Below are maximum shift of a host atom, outward shift of the neighbours and defect formation energy of 15 point defects in crystals that contain sulfur. All values were calculated with PET-OMat-S+D3(BJ) using UPET.

```
crystal	crystal structure	defect	max. shift of a host atom (Å)	mean outward shift of neighbours (Å)	defect formation energy (eV)
Sr2MgB2S6	C2/m	S vacancy (3-fold site), cell of 32 atoms	0.59	0.014	3.8
ZrHf3Se3S5	Pm	Se vacancy (site 3 of 3), cell of 35 atoms	0.34	0.296	2.9
WMoSe3S	P3m1	S-on-Mo antisite, cell of 24 atoms	0.10	0.071	5.3
Hf4TeSe6S	Pm	Se vacancy (site 1 of 6), cell of 23 atoms	0.08	0.060	3.7
RbLuSO	R3m	Lu vacancy, cell of 27 atoms	0.58	0.576	8.4
WMo3S8	Pmm2	S vacancy (site 1 of 4), cell of 23 atoms	0.06	-0.005	3.4
Cd3TeSeS	P3m1	Se vacancy, cell of 23 atoms	1.13	-0.342	2.6
Zr2SeS3	P-3m1	Se vacancy, cell of 35 atoms	0.33	0.312	2.7
W2SeS3	P3m1	W vacancy (next to 3 S and 3 Se), cell of 23 atoms	0.17	-0.037	5.1
Sb2S3	R-3m	S vacancy (3-fold site), −0.5% biaxial strain in the (0001) plane, cell of 34 atoms	0.13	-0.123	1.0
Ga4SeS3	P3m1	Se-on-S antisite (site 1 of 3), cell of 32 atoms	0.03	0.033	0.3
Cd4TeSeS2	R3m	Se-on-S antisite (site 2 of 2), cell of 32 atoms	0.13	0.080	0.2
WMo3Se2S6	P3m1	S vacancy (site 3 of 6), cell of 35 atoms	0.05	-0.016	3.7
Li5CuSO2	P4/mmm	S-on-Cu antisite, cell of 36 atoms	0.14	0.139	0.9
WMoS4	P-6m2	Mo vacancy, cell of 23 atoms	0.03	-0.027	6.6
```

- The Lu vacancy in RbLuSO has the largest outward shift of the neighbours in the table, 0.576 Å, and the Se vacancy in Cd3TeSeS the smallest, −0.342 Å.
- Sorting by maximum shift of a host atom gives no recognizable pattern in outward shift of the neighbours.
- Similar maximum shift of a host atom does not mean similar outward shift of the neighbours: the S vacancy in Sr2MgB2S6 and the Lu vacancy in RbLuSO have 0.59 Å and 0.58 Å, yet 0.014 Å and 0.576 Å.

These are neutral defects, and their energies use the pure elements as the source and sink of atoms.